**Fermi velocity and mean nearest-neighbour distance for a set of crystals of the CsCl type that contain platinum**

This table holds calculated Fermi velocity and mean nearest-neighbour distance for 6 crystals of the CsCl type that contain platinum. The calculations were done in GPAW 26.7.0 at the WC level.

```
crystal  mean Fermi velocity (×10⁵ m/s)  mean nearest-neighbour distance (Å)
CoPt                               2.39                               2.5816
VPt                                3.01                               2.6762
FePt                               3.23                               2.6200
TiPt                               4.02                               2.7249
TaPt                               4.48                               2.7878
NbPt                               4.49                               2.7859
```

No crystal in the table exceeds the Fermi velocity of NbPt, which is 4.49 ×10⁵ m/s, and none falls below that of CoPt, which is 2.39 ×10⁵ m/s. Crystals with a larger mean nearest-neighbour distance mostly have a higher Fermi velocity as well. One exception is VPt. Its mean nearest-neighbour distance is larger than that of FePt (2.6762 Å against 2.6200 Å), and still its Fermi velocity, at 3.01 ×10⁵ m/s, is lower than that of FePt, at 3.23 ×10⁵ m/s. The series VPt 3.01 ×10⁵ m/s, NbPt 4.49 ×10⁵ m/s, TaPt 4.48 ×10⁵ m/s replaces one element by the next heavier member of its group each time. The Fermi velocity goes up at some steps and down at others.